In the table below are the outward shift of the neighbours, defect formation energy and maximum shift of a host atom of 11 tantalum vacancies. These values were not taken from elsewhere but calculated by us with PET-OMat-S in UPET.

| crystal | crystal structure | defect | mean outward shift of neighbours (Å) | defect formation energy (eV) | max. shift of a host atom (Å) |
|---|---|---|---|---|---|
| Ta3Si5Ge | C2 | Ta vacancy (10-fold site), cell of 26 atoms | −0.053 | 3.25 | 0.14 |
| TaAsBr | – | Ta vacancy, sheet, cell of 35 atoms | −0.017 | 1.37 | 0.18 |
| TaVC2 | R-3m | Ta vacancy, cell of 27 atoms | 0.008 | 3.79 | 0.11 |
| TaNbVC3 | C2/m | Ta vacancy, cell of 23 atoms | 0.025 | 4.38 | 0.09 |
| TiTaNbC3 | I4mm | Ta vacancy, cell of 29 atoms | 0.048 | 5.16 | 0.09 |
| HfTa2NbC4 | C2/m | Ta vacancy, cell of 31 atoms | 0.058 | 4.75 | 0.10 |
| TaMoN | P4/nmm | Ta vacancy, cell of 23 atoms | 0.066 | 2.51 | 0.12 |
| TaCrMo2N4 | P-6m2 | Ta vacancy, cell of 31 atoms | 0.067 | 2.71 | 0.12 |
| TaNbC | P3m1 | Ta vacancy, cell of 26 atoms | 0.076 | 4.30 | 0.08 |
| TaNb3N4 | Pmm2 | Ta vacancy, cell of 31 atoms | 0.087 | 1.50 | 0.11 |
| Ta2Nb2CN3 | P3m1 | Ta vacancy (next to 6 N), cell of 31 atoms | 0.103 | 3.66 | 0.13 |

Among these crystals, the Ta vacancy in Ta2Nb2CN3 has the largest outward shift of the neighbours, at 0.103 Å, while the Ta vacancy in Ta3Si5Ge has the smallest, at −0.053 Å. Within this set, the outward shift of the neighbours does not follow the maximum shift of a host atom in any recognisable way.

The defects are taken to be neutral, and the energies quoted assume that atoms are exchanged with the pure elements.